### Computed lattice parameter c, volume per atom and lattice parameter b of selected crystals of space group Ama2 that contain selenium

The table lists the lattice parameter c, volume per atom and lattice parameter b of 6 crystals of space group Ama2 that contain selenium, calculated with PET-OMAD-S in UPET 0.3.1.

```
crystal,c (Å),volume per atom (Å³),b (Å)
ZnAl2Se4,10.84,23.6,7.799
Li2HgSiSe4,11.06,23.9,8.295
Al2CdTe2Se2,11.39,28.6,8.553
CdCu2SnSe4,11.45,24.0,8.229
CdCu2SnTeSe3,11.65,25.3,8.345
ZnAu2SnSe4,11.71,25.7,8.346
```

A larger lattice parameter c is mostly accompanied by a larger volume per atom. For CdCu2SnTeSe3 and Al2CdTe2Se2 the trend does not hold: CdCu2SnTeSe3 has the larger lattice parameter c (11.65 Å, 11.39 Å for Al2CdTe2Se2), and its volume per atom of 25.3 Å³ is smaller than the 28.6 Å³ of Al2CdTe2Se2. The 3 crystals that contain tin have a mean lattice parameter c of 11.60 Å, against 11.10 Å for the remainder.